**Calculated substitution energy, distance to the site's neighbours and change in volume per atom of point defects in crystals that contain gallium**

The table below gives substitution energy, distance to the site's neighbours and change in volume per atom for 8 point defects in crystals that contain gallium, calculated with SevenNet-0 using SevenNet.

| crystal | crystal structure | defect | substitution energy (eV) | mean distance to neighbours (Å) | change in volume (%) |
|---|---|---|---|---|---|
| Ga4In2Sb5P | Pm | Mg-doped, cell of 24 atoms | −0.416 | 2.7779 | −0.8 |
| Ga2InAs3 | Imm2 | Ge-doped, cell of 30 atoms | 0.695 | 2.5088 | 0.1 |
| GaAgSe2 | I-42d | S-doped, cell of 32 atoms | −0.069 | 2.4671 | −1.0 |
| Ga3AlAs4 | P-4m2 | Si-doped, +1% biaxial strain in the (001) plane, cell of 32 atoms | 0.658 | 2.4397 | −0.3 |
| Sc2AlGaIn2N6 | Pmm2 | Cd-doped, cell of 24 atoms | 0.497 | 2.3750 | 0.5 |
| ScGa2InO6 | R3 | Pb-doped, cell of 40 atoms | 2.064 | 2.3153 | 1.2 |
| Al2GaInN4 | Pm | Hg-doped, cell of 32 atoms | 3.907 | 2.2741 | 2.7 |
| ScGaN2 | P3m1 | Si-doped, cell of 36 atoms | −1.563 | 1.8121 | −1.4 |

Hg-doped Al2GaInN4 has the highest substitution energy in the table, at 3.907 eV. The lowest substitution energy belongs to Si-doped ScGaN2, at −1.563 eV. Across the table, a higher substitution energy tends to go with a larger change in volume per atom. Ge-doped Ga2InAs3 and Cd-doped Sc2AlGaIn2N6 go against this tendency. Ge-doped Ga2InAs3 has the higher substitution energy of the two (0.695 eV against 0.497 eV), yet its change in volume per atom (0.1 %) is smaller than that of Cd-doped Sc2AlGaIn2N6 (0.5 %). On average, the substitution energy is 1.349 eV for the 5 crystals that contain indium, and −0.325 eV for the rest.